This entry gives the calculated maximum atomic spin moment and formation energy for 12 crystals that contain cadmium, obtained with PBE in VASP 6.6.1. The mean atomic mass does not come from the calculations. It follows from the formula.

| crystal | structure | max. spin moment of an atom (μB) | formation energy (eV/atom) | mean atomic mass (u) |
|---|---|---|---|---|
| MnCdTe2 | P-3m1 | 4.2 | -0.159 | 105.6 |
| VCdAg4 | Cmc2_1 | 2.7 | 0.268 | 99.1 |
| LuCr4Cd8 | I4/mmm | 3.5 | 0.235 | 98.6 |
| Zr8CdCoPd2 | P4/mmm | 0.8 | -0.317 | 92.8 |
| CdFe | P6/mmm | 2.5 | 0.396 | 84.1 |
| Mn2Cd2AsP | P4mm | 3.0 | -0.106 | 73.4 |
| Ti2CdCo2 | P4/mbm | 0.0 | -0.245 | 65.2 |
| MnCdO2 | R-3m | 4.4 | -1.138 | 49.8 |
| Zn2CdCoO4 | Pm | 2.5 | -1.105 | 45.8 |
| Zn2CdNiO4 | Amm2 | 1.6 | -1.021 | 45.7 |
| MgCd2Cu3O6 | P3m1 | 0.2 | -0.942 | 44.6 |
| Ti2MnCdO6 | R-3 | 4.4 | -2.350 | 35.9 |

At 0.396 eV/atom, the formation energy of CdFe is the highest in the table. The lowest formation energy belongs to Ti2MnCdO6, with -2.350 eV/atom. In most pairs of crystals, the one with the higher formation energy also has the higher mean atomic mass. CdFe runs against this trend. Its formation energy is higher than that of MnCdTe2 (0.396 eV/atom against -0.159 eV/atom), yet its mean atomic mass is lower (84.1 u against 105.6 u). The 5 crystals that contain oxygen have a mean formation energy of -1.311 eV/atom, the others a mean of 0.010 eV/atom.

Such calculations do not reveal whether each of these crystals can be made. A few of them exist only on paper.